Here are calculated values for 12 crystals that contain copper, covering volume per atom, density of states near the Fermi level and density, obtained with r2SCAN using VASP 6.6.1. The mean atomic mass in the table is not a calculated result but follows directly from the formula.

```
crystal        structure  volume per atom (Å³)  mean atomic mass (u)  DOS within 0.2 eV of the Fermi level (states/eV per atom)  density (g/cm³)
MgCuO2              Cmme                   9.3                 29.96                                                       0.26            5.339
Ni3Cu3Sn2           R-3m                  13.3                 75.52                                                       0.40            9.459
GaCu3N             Pm-3m                  12.3                 54.87                                                       0.36            7.434
AlGaCu2Rh2Ru2       P4mm                  13.1                 78.97                                                       1.20           10.039
CdCuSe2              R3m                  24.2                 83.47                                                       0.57            5.730
Cu8Ru             I4/mmm                  11.8                 67.72                                                       0.64            9.530
CuS               P6_3mc                  17.2                 47.80                                                       0.79            4.609
Al5Cu4Au              Cm                  14.4                 58.61                                                       0.21            6.748
Cu2Ge             P4/nmm                  13.6                 66.57                                                       0.33            8.142
Al3NiCuPt           Amm2                  13.0                 66.38                                                       0.20            8.454
CuAgPdSb           F-43m                  16.8                 99.90                                                       0.27            9.871
Cu3PS4                Pm                  17.4                 43.73                                                       0.39            4.165
```

Of all the entries, AlGaCu2Rh2Ru2 shows the highest density (10.039 g/cm³) and Cu3PS4 the lowest (4.165 g/cm³). There is a general tendency for the density to be higher where the mean atomic mass is higher, with some exceptions. This does not hold for CdCuSe2 and Al3NiCuPt: the mean atomic mass of CdCuSe2 is higher (83.47 u compared with 66.38 u), but its density is lower, 5.730 g/cm³ against 8.454 g/cm³. Compared with Al3NiCuPt, the crystal CdCuSe2 has heavier atoms, yet it is less dense. This comes down to volume: CdCuSe2 has 24.2 Å³ per atom and Al3NiCuPt has 13.0 Å³, and because density is mean atomic mass divided by volume per atom, the larger volume more than makes up for the heavier atoms.